# Calculated band gap, density and mean nearest-neighbour distance of crystals of space group C2/m that contain oxygen

Below are 7 crystals of space group C2/m that contain oxygen with their band gap, density and mean nearest-neighbour distance, each calculated in Quantum ESPRESSO using PBE.

| crystal | band gap (eV) | density (g/cm³) | mean nearest-neighbour distance (Å) |
|---|---|---|---|
| NaBiO2 | 1.59 | 6.10 | 2.20 |
| In3Au5O4 | 0.00 | 9.65 | 2.15 |
| ZrTi3S2O6 | 0.20 | 4.16 | 2.04 |
| KCu7O4 | 0.82 | 5.08 | 1.91 |
| Al4GeO8 | 3.72 | 3.84 | 1.82 |
| Y2Si2O7 | 4.90 | 3.93 | 1.75 |
| Sr2MgB2O6 | 4.63 | 4.09 | 1.67 |

The band gap ranges from 0.00 eV for In3Au5O4 to 4.90 eV for Y2Si2O7. Crystals with a higher density tend to have a smaller band gap.

Not every pair follows the rule. The density of NaBiO2 is higher than that of ZrTi3S2O6, 6.10 g/cm³ against 4.16 g/cm³, yet its band gap, 1.59 eV, is larger than that of ZrTi3S2O6, 0.20 eV. The band gap of ZrTi3S2O6, 0.20 eV, differs clearly from that of Sr2MgB2O6, 4.63 eV, although their densities are close (4.16 g/cm³ and 4.09 g/cm³).

PBE usually underestimates band gaps compared with measurement.